### Calculated lattice parameter b and mean nearest-neighbour distance for crystals of space group P2/m

For 6 crystals of space group P2/m, the table gives the lattice parameter b and mean nearest-neighbour distance. These values come from calculations with PBE+D4, carried out in CP2K 2026.2.

```
crystal,b (Å),mean nearest-neighbour distance (Å)
MgZnH4O4,3.2161,1.21
AlCuCl4,3.4625,2.35
CaCdCl4,3.9680,2.68
CaCdBr4,4.0990,2.83
CaCdI4,4.3299,3.04
BiSbTe3,4.3570,3.07
```

No crystal in the table exceeds BiSbTe3 in mean nearest-neighbour distance, which reaches 3.07 Å there, and none falls below MgZnH4O4, at 1.21 Å. The mean nearest-neighbour distance and the lattice parameter b put the crystals in one and the same order, with no crystal out of place. If we change only one element and move it down its group, the mean nearest-neighbour distance rises at each step: CaCdCl4 2.68 Å, CaCdBr4 2.83 Å, CaCdI4 3.04 Å.